Computed change in volume per atom, gap between filled and empty levels and maximum atomic spin moment of phosphorus-doped crystals that contain oxygen

This memo covers 11 phosphorus-doped crystals that contain oxygen. For each, change in volume per atom, gap between filled and empty levels and maximum atomic spin moment were calculated with r2SCAN, using the unnamed code.

```
crystal     crystal structure                     defect  change in volume (%)  gap between filled and empty levels (eV)  max. spin moment of an atom (μB)
CsBe2BO3F2                R32  P-doped, cell of 36 atoms                  4.21                                     1.937                               0.2
Hf3Ti3N4O6               Amm2  P-doped, cell of 48 atoms                  1.46                                     0.708                               0.3
YGaO3                  P6_3cm  P-doped, cell of 30 atoms                  4.42                                     0.819                               0.3
Al2O3                    R-3c  P-doped, cell of 40 atoms                  5.05                                     1.488                               0.3
MgZnO2                   P3m1  P-doped, cell of 36 atoms                  4.15                                     0.000                               0.3
ZnGeO3                    R3c  P-doped, cell of 40 atoms                  4.49                                     1.132                               0.4
LaVO4                  P2_1/c  P-doped, cell of 24 atoms                  5.53                                     0.743                               0.4
MgMoO4                   C2/m  P-doped, cell of 48 atoms                  4.73                                     0.823                               0.4
Ba2In2O5                 Ima2  P-doped, cell of 36 atoms                  3.84                                     0.789                               0.5
CaSnO3                    R-3  P-doped, cell of 40 atoms                  3.22                                     1.156                               0.5
BiFeO3                    R3c  P-doped, cell of 30 atoms                  4.87                                     0.000                               3.7
```

The change in volume per atom does not follow the maximum atomic spin moment in any clear way in this set.